**A comparison of maximum atomic spin moment and defect formation energy for fluorine vacancies**

This table gives calculated values of the maximum atomic spin moment and defect formation energy for 11 fluorine vacancies, with every calculation done in VASP at the r2SCAN level.

```json
[
  {"crystal": "NaMgF3", "crystal structure": "Pnma", "defect": "F vacancy (3-fold site), cell of 39 atoms", "max. spin moment of an atom (μB)": 0.04, "defect formation energy (eV)": 7.2},
  {"crystal": "RbBe2BO3F2", "crystal structure": "R32", "defect": "F vacancy, cell of 35 atoms", "max. spin moment of an atom (μB)": 0.15, "defect formation energy (eV)": 7.0},
  {"crystal": "SrCa2F6", "crystal structure": "I4/mmm", "defect": "F vacancy (10-fold site), cell of 35 atoms", "max. spin moment of an atom (μB)": 0.04, "defect formation energy (eV)": 7.0},
  {"crystal": "LaOF", "crystal structure": "R-3m", "defect": "F vacancy, cell of 23 atoms", "max. spin moment of an atom (μB)": 0.07, "defect formation energy (eV)": 6.7},
  {"crystal": "K3SiF7", "crystal structure": "P4/mbm", "defect": "F vacancy (3-fold site), cell of 43 atoms", "max. spin moment of an atom (μB)": 0.22, "defect formation energy (eV)": 6.6},
  {"crystal": "MgZn3F8", "crystal structure": "Immm", "defect": "F vacancy (site 1 of 3), cell of 35 atoms", "max. spin moment of an atom (μB)": 0.13, "defect formation energy (eV)": 6.1},
  {"crystal": "RbCdF3", "crystal structure": "cubic perovskite", "defect": "F vacancy, cell of 39 atoms", "max. spin moment of an atom (μB)": 0.10, "defect formation energy (eV)": 5.4},
  {"crystal": "CrF3", "crystal structure": "R-3c", "defect": "F vacancy, cell of 31 atoms", "max. spin moment of an atom (μB)": 3.25, "defect formation energy (eV)": 5.1},
  {"crystal": "RbAsF6", "crystal structure": "R-3", "defect": "F vacancy, cell of 23 atoms", "max. spin moment of an atom (μB)": 0.29, "defect formation energy (eV)": 4.2},
  {"crystal": "MgF2", "crystal structure": "rutile", "defect": "F vacancy, cell of 23 atoms", "max. spin moment of an atom (μB)": 0.04, "defect formation energy (eV)": 1.6},
  {"crystal": "CaF2", "crystal structure": "fluorite", "defect": "F vacancy, cell of 23 atoms", "max. spin moment of an atom (μB)": 0.04, "defect formation energy (eV)": 0.7}
]
```

Comparing the maximum atomic spin moment with the defect formation energy, no clear relation between the two can be seen for these crystals.